For 8 crystals of space group P3m1 that contain sulfur, we calculated the band gap, formation energy, effective electron mass and effective hole mass. The calculations used PBE+D3(BJ) and were carried out in VASP 6.6.1.

```
crystal      band gap (eV)  formation energy (eV/atom)  electron mass (mₑ)  hole mass (mₑ)
AlGaSeS                1.2                       −0.70                0.54           0.413
Al2In2Se3S             1.0                       −0.59                0.44           0.336
WMo2SeS5               0.7                       −0.93                0.58           0.761
Al8Te3Se3S2            0.7                       −0.53                0.53           0.321
ZrSn4Se2S8             0.5                       −0.71                0.58           0.580
Ga3In5Se6S2            0.5                       −0.52                0.10           0.202
Hf3Se2S4               0.5                       −1.57                0.54           0.303
Hf3SeS5                0.4                       −1.64                0.54           0.302
```

As a rule, the effective hole mass is larger where the effective electron mass is larger. The tendency does not hold for Hf3SeS5 and Al2In2Se3S. Of the two, Hf3SeS5 has the larger effective electron mass, at 0.54 mₑ compared with 0.44 mₑ. But its effective hole mass of 0.302 mₑ is smaller than the 0.336 mₑ of Al2In2Se3S.

Band gaps calculated with PBE+D3(BJ) usually come out smaller than measured ones. Calculations like these cannot tell whether every one of these crystals can actually be made. Some of them exist only on paper.